Crystals of space group Pmm2: calculated band gaps

We calculated the band gaps of 7 crystals of space group Pmm2 at the PBE+D3 level with GPAW. The values are listed in the table below. The atomic positions and cell parameters used were those obtained from a previous LDA relaxation. We note that the mean atomic mass follows from the composition and was not computed.

| crystal | band gap (eV) | mean atomic mass (u) |
|---|---|---|
| CdHgTeSe | 0.00 | 129.89 |
| CdSnTeSe | 0.00 | 109.42 |
| ZnCdTeSe | 0.69 | 96.09 |
| BeCdTeSe | 1.16 | 82.00 |
| Zn2Cd2SeS3 | 1.29 | 66.34 |
| Be2Cd2SeS3 | 1.63 | 52.25 |
| Mg2Cd2SeS3 | 1.80 | 56.07 |

Of the crystals listed, 3 contain sulfur. Their band gap averages 1.57 eV, whereas the remaining crystals average 0.46 eV. In most cases, a crystal whose band gap is larger has a mean atomic mass that is lower. Mg2Cd2SeS3 and Be2Cd2SeS3 depart from this trend: Mg2Cd2SeS3 has the larger band gap (1.80 eV against 1.63 eV), yet its mean atomic mass is higher (56.07 u against 52.25 u).